Calculations with MACE-MPA-0, carried out in MACE, give the maximum zone-centre phonon frequency without LO shift, volume per atom and minimum optical phonon frequency of the 17 crystals that contain palladium listed below.

| crystal | structure | max. phonon at Γ, no LO shift (cm⁻¹) | volume per atom (Å³) | min. optical phonon at Γ (cm⁻¹) |
|---|---|---|---|---|
| EuAgPdAs2 | P4/nmm | 195.8 | 21.100 | 37.10 |
| HgPd | P4/mmm | 141.2 | 18.036 | 110.58 |
| Au2PdSn2Sb | P-4m2 | 136.2 | 23.809 | -28.71 |
| PdMoGe | P4/nmm | 173.3 | 15.774 | 68.75 |
| FePdSi2 | P2_1 | 374.9 | 12.212 | 91.36 |
| Mn2Ni4PdPt | Pmmm | 238.1 | 12.803 | 103.50 |
| FeCoPd2 | Cm | 218.8 | 13.804 | 94.08 |
| AuPd5C2 | C2 | 405.9 | 13.839 | 51.56 |
| PdPt3Si4 | Pm | 362.3 | 15.083 | 33.96 |
| Ni3PdSi3Ge | Pm | 372.0 | 13.168 | 109.21 |
| Pd2SiGe | Pmn2_1 | 307.6 | 15.523 | 80.73 |
| TlPd5Se | P4/mmm | 165.8 | 17.401 | 67.70 |
| Zr3CoPd2Ge3 | Amm2 | 237.0 | 16.745 | 88.82 |
| PdPt5Si5Ge | Pm | 361.7 | 14.704 | 61.61 |
| NiPd3Si8 | Pmmm | 311.2 | 15.690 | -32.97 |
| Fe3Pd | Immm | 242.8 | 12.985 | 107.55 |
| PdRu3Si4 | Amm2 | 357.8 | 13.499 | 69.02 |

A tendency can be seen for the maximum zone-centre phonon frequency without LO shift to be lower in crystals whose volume per atom is larger. PdPt3Si4 and Mn2Ni4PdPt run against this tendency: the volume per atom of PdPt3Si4 is larger (15.083 Å³ against 12.803 Å³), yet its maximum zone-centre phonon frequency without LO shift is higher (362.3 cm⁻¹ against 238.1 cm⁻¹). Close in volume per atom (15.774 Å³ and 15.690 Å³), the crystals PdMoGe and NiPd3Si8 are far apart in maximum zone-centre phonon frequency without LO shift, at 173.3 cm⁻¹ and 311.2 cm⁻¹.

By convention, imaginary phonon frequencies are listed in the table as negative values. Any such value shows that the structure is unstable in this form.